We calculated transverse speed of sound and elastic constant C33 for 14 crystals of space group R-3m with PET-OMat-S, using UPET 0.3.1, and put the results in the table below.

| crystal | transverse speed of sound (km/s) | C33 (GPa) |
|---|---|---|
| LuTlSe2 | 1.738 | 72.9 |
| PtSn3Se8 | 1.760 | 76.4 |
| AuPO2 | 1.896 | 278.3 |
| Ge3SnTe4 | 2.074 | 61.8 |
| CoCu4 | 2.514 | 261.1 |
| La2Al3Fe | 2.671 | 120.8 |
| Ti2SiN | 2.972 | 265.1 |
| Zr3Ge3N8 | 3.319 | 321.6 |
| Zr5SiN8 | 3.732 | 312.4 |
| Zr2Hf2CN3 | 3.780 | 391.1 |
| LaNbC2 | 3.823 | 355.9 |
| LiAlS2 | 4.180 | 115.2 |
| Sc4InN5 | 4.929 | 372.0 |
| SiGe5N8 | 5.432 | 548.8 |

There's a general trend here: the higher the transverse speed of sound, the higher the elastic constant C33, more or less. One exception is LiAlS2 against AuPO2: LiAlS2 has the higher transverse speed of sound (4.180 km/s versus 1.896 km/s), but its elastic constant C33 is lower, 115.2 GPa versus 278.3 GPa.